Films with (110) faces, calculated surface energy, minimum direct gap and mean nearest-neighbour distance

Below are surface energy, minimum direct gap and mean nearest-neighbour distance of 13 films with (110) faces. We calculated them with the unnamed plane-wave code at the LDA level.

```json
[
  {"crystal": "CaF2(110)", "crystal structure": "fluorite", "film": "3.8 Å", "surface energy (J/m²)": 0.7, "minimum direct gap (eV)": 6.195, "mean nearest-neighbour distance (Å)": 2.18},
  {"crystal": "PbTe(110)", "crystal structure": "rock salt", "film": "13.5 Å", "surface energy (J/m²)": 0.4, "minimum direct gap (eV)": 0.722, "mean nearest-neighbour distance (Å)": 3.04},
  {"crystal": "K3Sb(110)", "crystal structure": "Fm-3m", "film": "8.7 Å", "surface energy (J/m²)": 0.4, "minimum direct gap (eV)": 0.290, "mean nearest-neighbour distance (Å)": 3.38},
  {"crystal": "SiS2(110)", "crystal structure": "I-42d", "film": "5.7 Å", "surface energy (J/m²)": 0.8, "minimum direct gap (eV)": 2.079, "mean nearest-neighbour distance (Å)": 2.04},
  {"crystal": "TiO2(110)", "crystal structure": "rutile", "film": "6.4 Å", "surface energy (J/m²)": 0.6, "minimum direct gap (eV)": 2.406, "mean nearest-neighbour distance (Å)": 1.83},
  {"crystal": "Li2SiO3(110)", "crystal structure": "Cmc2_1", "film": "13.7 Å", "surface energy (J/m²)": 1.8, "minimum direct gap (eV)": 4.703, "mean nearest-neighbour distance (Å)": 1.68},
  {"crystal": "AlN(110)", "crystal structure": "zinc blende", "film": "13.8 Å", "surface energy (J/m²)": 2.6, "minimum direct gap (eV)": 2.781, "mean nearest-neighbour distance (Å)": 1.85},
  {"crystal": "InSb(110)", "crystal structure": "zinc blende", "film": "9.1 Å", "surface energy (J/m²)": 0.5, "minimum direct gap (eV)": 0.790, "mean nearest-neighbour distance (Å)": 2.78},
  {"crystal": "SiO2(110)", "crystal structure": "rutile", "film": "8.9 Å", "surface energy (J/m²)": 1.7, "minimum direct gap (eV)": 3.647, "mean nearest-neighbour distance (Å)": 1.72},
  {"crystal": "AlAgTe2(110)", "crystal structure": "I-42d", "film": "6.6 Å", "surface energy (J/m²)": 0.4, "minimum direct gap (eV)": 0.638, "mean nearest-neighbour distance (Å)": 2.59},
  {"crystal": "GaSb(110)", "crystal structure": "zinc blende", "film": "4.3 Å", "surface energy (J/m²)": 0.5, "minimum direct gap (eV)": 1.235, "mean nearest-neighbour distance (Å)": 2.58},
  {"crystal": "In4Se3(110)", "crystal structure": "Pnnm", "film": "9.3 Å", "surface energy (J/m²)": 0.5, "minimum direct gap (eV)": 0.268, "mean nearest-neighbour distance (Å)": 2.70},
  {"crystal": "BN(110)", "crystal structure": "zinc blende", "film": "15.3 Å", "surface energy (J/m²)": 3.5, "minimum direct gap (eV)": 2.927, "mean nearest-neighbour distance (Å)": 1.52}
]
```

A larger minimum direct gap mostly goes with a smaller mean nearest-neighbour distance here. The tendency does not hold for CaF2(110) compared with TiO2(110). CaF2(110) has the larger minimum direct gap, 6.195 eV against 2.406 eV. Its mean nearest-neighbour distance of 2.18 Å is still larger than the 1.83 Å of TiO2(110). The comparison of PbTe(110) with In4Se3(110) gives one more exception. Here PbTe(110) has the larger minimum direct gap of the two, at 0.722 eV compared with 0.268 eV. But PbTe(110) has a larger mean nearest-neighbour distance, at 3.04 Å compared with 2.70 Å for In4Se3(110). The 3 crystals that contain antimony have a mean minimum direct gap of 0.772 eV. The others average 2.637 eV. Of all entries, CaF2(110) has the largest minimum direct gap, 6.195 eV. In4Se3(110) has the smallest one, 0.268 eV.